Calculated density and volume per atom for 9 crystals that contain zirconium follow. Method: PBE, program: VASP. Unlike the other columns, mean atomic mass is fixed by the formula.

\begin{tabular}{lrrrr}
\hline
crystal & structure & mean atomic mass (u) & density (g/cm³) & volume per atom (Å³) \\
\hline
Zr3Sb4 & P-43m & 108.67 & 5.1 & 35.67 \\
Y2Zr & antifluorite & 89.68 & 4.4 & 34.02 \\
Zr5F & P-6m2 & 79.19 & 6.4 & 20.49 \\
NaZr3 & Cu3Au type & 74.17 & 5.3 & 23.35 \\
ZrNb2N3 & R3m & 53.18 & 6.7 & 13.27 \\
MgZr2O3 & Fmmm & 42.46 & 3.7 & 19.29 \\
ZrC2 & Cmcm & 38.42 & 6.3 & 10.14 \\
ZrB2 & Cmmm & 37.61 & 4.3 & 14.64 \\
Li3ZrO & P4/mmm & 25.61 & 2.3 & 18.28 \\
\hline
\end{tabular}

The table shows a tendency for volume per atom to follow mean atomic mass. Crystals with a higher mean atomic mass mostly have a larger volume per atom. ZrNb2N3 and Li3ZrO break the pattern. Mean atomic mass: 53.18 u for ZrNb2N3, 25.61 u for Li3ZrO. Volume per atom: 13.27 Å³ for ZrNb2N3, 18.28 Å³ for Li3ZrO, so the volume per atom of ZrNb2N3 is smaller. The largest volume per atom in the table belongs to Zr3Sb4 (35.67 Å³), the smallest to ZrC2 (10.14 Å³).